The table lists the change in volume per atom and distance to the site's neighbours of 8 point defects in crystals that contain zinc, as calculated with PET-OMat-S in UPET.

```json
[
  {"crystal": "ZnNi2O4", "crystal structure": "I4_1/a", "defect": "Ga-doped, cell of 28 atoms", "change in volume (%)": 0.56, "mean distance to neighbours (Å)": 1.89},
  {"crystal": "HfZn2SnO6", "crystal structure": "R3", "defect": "25% Ag", "change in volume (%)": 2.35, "mean distance to neighbours (Å)": 2.21},
  {"crystal": "Mg2ZnCd3O6", "crystal structure": "Cm", "defect": "Ag-doped, cell of 24 atoms", "change in volume (%)": -1.18, "mean distance to neighbours (Å)": 2.22},
  {"crystal": "Zn2SeS", "crystal structure": "I-42m", "defect": "25% P", "change in volume (%)": 0.57, "mean distance to neighbours (Å)": 2.34},
  {"crystal": "Rb3KZnP2", "crystal structure": "R3m", "defect": "25% Se", "change in volume (%)": 4.34, "mean distance to neighbours (Å)": 2.38},
  {"crystal": "Mg2Zn2TeSe3", "crystal structure": "Fmm2", "defect": "25% Ga", "change in volume (%)": 2.41, "mean distance to neighbours (Å)": 2.67},
  {"crystal": "Zn2TeSe", "crystal structure": "R3m", "defect": "Cl-doped, cell of 28 atoms", "change in volume (%)": 1.75, "mean distance to neighbours (Å)": 2.81},
  {"crystal": "Y2ZnPt", "crystal structure": "P4/mmm", "defect": "25% Ga", "change in volume (%)": -0.05, "mean distance to neighbours (Å)": 3.29}
]
```

No clear relation between the change in volume per atom and the distance to the site's neighbours is seen in this table. Of all entries, Rb3KZnP2 with 25% Se has the largest change in volume per atom, at 4.34 %, while Ag-doped Mg2ZnCd3O6 has the smallest, at −1.18 %.